Density, formation energy, minimum direct gap and volume per atom of crystals that contain sulfur from calculation

The table below lists the density, formation energy, minimum direct gap and volume per atom of 7 crystals that contain sulfur, all of which were calculated with rVV10 in VASP.

```
crystal,structure,density (g/cm³),formation energy (eV/atom),minimum direct gap (eV),volume per atom (Å³)
ZnS,zinc blende,4.0,-0.918,1.77,20.33
WMoSe3S,P3m1,7.3,-0.605,0.83,20.72
GeS,Pnma,3.9,-0.426,1.34,22.15
W2SeS3,P3m1,7.8,-0.773,1.27,19.30
Sn4TeS7,P3m1,4.7,-0.193,0.72,24.41
WMoTeS3,P2_1/m,6.7,-0.690,1.11,20.78
Ge2SeS,Pmc2_1,4.5,-0.336,1.25,23.70
```

- Crystals with a larger volume per atom tend to have a higher formation energy as well, although the trend is not strict.
- An exception to the trend appears when ZnS is compared with W2SeS3. The volume per atom of ZnS, 20.33 Å³, is larger than that of W2SeS3, 19.30 Å³, and still its formation energy is lower, −0.918 eV/atom against −0.773 eV/atom.
- At the upper end of the formation energy values stands Sn4TeS7 with −0.193 eV/atom, and at the lower end stands ZnS with −0.918 eV/atom.
- The 3 crystals that contain tungsten have a mean formation energy of −0.689 eV/atom, while the remaining crystals average −0.468 eV/atom.